**Comparison of tellurium-doped crystals by calculated substitution energy, distance to the site's neighbours and change in volume per atom**

Calculations with PET-MAD-S 1.6 in UPET were carried out for 7 tellurium-doped crystals. The resulting substitution energy, distance to the site's neighbours and change in volume per atom are summarized in the table.

```
crystal,crystal structure,defect,substitution energy (eV),mean distance to neighbours (Å),change in volume (%)
ZnCdSeS,P3m1,"Te-doped, cell of 36 atoms",0.5,2.680,2.05
Hg2SiGeP4,I-4,"Te-doped, cell of 40 atoms",0.5,2.758,2.09
Y2Pt2BiSb,R3m,"Te-doped, cell of 24 atoms",0.1,2.930,0.52
HgS,zinc blende,"Te-doped, cell of 32 atoms",0.2,2.788,1.92
Cu2ZnSnS4,I-4,"Te-doped, cell of 32 atoms",1.0,2.609,2.36
CuCl,zinc blende,"Te-doped, cell of 32 atoms",1.3,2.459,2.22
GaP,zinc blende,"Te-doped, cell of 32 atoms",0.6,2.653,2.42
```

Crystals with a larger distance to the site's neighbours tend to have a lower substitution energy. Values of the substitution energy range from 0.1 eV for Te-doped Y2Pt2BiSb to 1.3 eV for Te-doped CuCl. Only neutral defects are considered, with energies referred to the pure elements as the source and sink of atoms.